**Density and volume per atom of crystals that contain nickel**

Calculated density and volume per atom of 10 crystals that contain nickel are given below. Method: LDA. Program: Quantum ESPRESSO. The mean atomic mass is not a calculated result. It follows from the formula.

\begin{tabular}{lrrr}
\hline
crystal & density (g/cm³) & mean atomic mass (u) & volume per atom (Å³) \\
\hline
AlNi6Si (P4/mmm) & 8.19 & 51 & 10.3 \\
CrNi4 (I4/m) & 9.43 & 57 & 10.1 \\
Ga2CoNi (P4/mmm) & 9.45 & 64 & 11.3 \\
Fe2Ni2Pd3Ir (Pmmm) & 12.29 & 93 & 12.5 \\
In2Ni3PBr (R3m) & 7.77 & 74 & 15.8 \\
CaNi2 (cubic Laves) & 6.21 & 52 & 14.0 \\
NiAsSe (P2\_13) & 7.48 & 71 & 15.7 \\
CaTaCo5Ni5 (Cmm2) & 9.36 & 67 & 12.0 \\
CaHfCo5Ni5 (Cmm2) & 9.14 & 67 & 12.2 \\
Al2CoNi (P4/mmm) & 6.39 & 43 & 11.1 \\
\hline
\end{tabular}

Volume per atom ranges from 10.1 Å³ for CrNi4 to 15.8 Å³ for In2Ni3PBr. Volume per atom and mean atomic mass tend to rise together: where volume per atom is larger, mean atomic mass is mostly higher. Against the tendency: volume per atom 14.0 Å³ for CaNi2 and 12.0 Å³ for CaTaCo5Ni5, mean atomic mass 52 u and 67 u. The mean atomic mass of CaNi2 is thus lower despite its larger volume per atom. Although Ga2CoNi and Al2CoNi are nearly equal in volume per atom, at 11.3 Å³ and 11.1 Å³, their mean atomic mass differs clearly, at 64 u and 43 u.